### Crystals that contain lead: calculated mean nearest-neighbour distance and minimum direct gap

Listed are 11 crystals that contain lead with their mean nearest-neighbour distance and minimum direct gap, as calculated by r2SCAN+rVV10 in the unnamed plane-wave code.

```
crystal         structure  mean nearest-neighbour distance (Å)  minimum direct gap (eV)
PbI2               P6_3mc                               3.2358                     2.59
Li2Nb2PbO7         I4/mmm                               2.0307                     2.65
K2SnPbI6           P4/mmm                               3.3424                     0.77
BaTa2Al2Pb3O12       I4mm                               2.0906                     2.05
PbI2                 R-3m                               3.2357                     2.60
SiSnPb2O8            Cmm2                               1.9248                     0.19
CdPbO2               P4mm                               2.2687                     0.93
Sr2ZrPbO6            Amm2                               2.1850                     1.86
PbI2                 P3m1                               3.2358                     2.59
PbZrO3               Imma                               2.1982                     2.63
PbZrO3               P4mm                               2.1339                     3.02
```

Values of the mean nearest-neighbour distance range from 1.9248 Å for SiSnPb2O8 to 3.3424 Å for K2SnPbI6. A clear connection between the mean nearest-neighbour distance and the minimum direct gap is not apparent in these data.